The table lists the gap between filled and empty levels and maximum atomic spin moment of 16 point defects in crystals that contain tin. All values were calculated with HSE06 in VASP 6.6.1. The structures used here come from an earlier relaxation with PBE+D3(BJ).

```
crystal    crystal structure                                                                               defect  gap between filled and empty levels (eV)  max. spin moment of an atom (μB)
SnS2               CdI2 type                                                         Sn vacancy, cell of 26 atoms                                      1.49                              0.32
ZrSnS4                  P3m1                                                                             2.78% Sb                                      0.39                              0.28
HfSnSe3S                P3m1                                                           As-doped, cell of 24 atoms                                      0.00                              0.20
GeSnS4                  P3m1                                                           In-doped, cell of 24 atoms                                      0.00                              0.12
TiSnSeS3                P3m1  S vacancy (site 2 of 3), +1.6% biaxial strain in the (0001) plane, cell of 23 atoms                                      0.75                              0.61
ZrSn2Se5S               P3m1                                                           In-doped, cell of 36 atoms                                      0.00                              0.13
Sn2Se3S                 P3m1                                                            N-doped, cell of 24 atoms                                      0.37                              0.54
Sn2SeS3                 P3m1                                                            P-doped, cell of 24 atoms                                      0.03                              0.24
Sn3SeS5                 P3m1                                                            P-doped, cell of 36 atoms                                      0.00                              0.23
ZrHfSnSe6               P3m1                                                           As-doped, cell of 36 atoms                                      0.00                              0.24
Sn4SeS7                   Pm                                                           As-doped, cell of 24 atoms                                      0.00                              0.28
Sn3Se2S4               P-3m1                                                           As-doped, cell of 36 atoms                                      0.00                              0.23
HfSnS4                 P-3m1                                                                             11.1% Sb                                      0.00                              0.15
TiSnS4                 P-3m1                  N-doped, −0.8% biaxial strain in the (0001) plane, cell of 24 atoms                                      0.41                              0.33
SnSeS                   P3m1                                                            N-doped, cell of 24 atoms                                      0.67                              0.59
PtSnSe2S2               P3m1                                                            N-doped, cell of 24 atoms                                      0.53                              0.62
```

Crystals with a larger gap between filled and empty levels mostly have a larger maximum atomic spin moment as well. There are exceptions. Compare the Sn vacancy in SnS2 and N-doped PtSnSe2S2. The Sn vacancy in SnS2 has the larger gap between filled and empty levels, 1.49 eV against 0.53 eV. But its maximum atomic spin moment is smaller, 0.32 μB against 0.62 μB.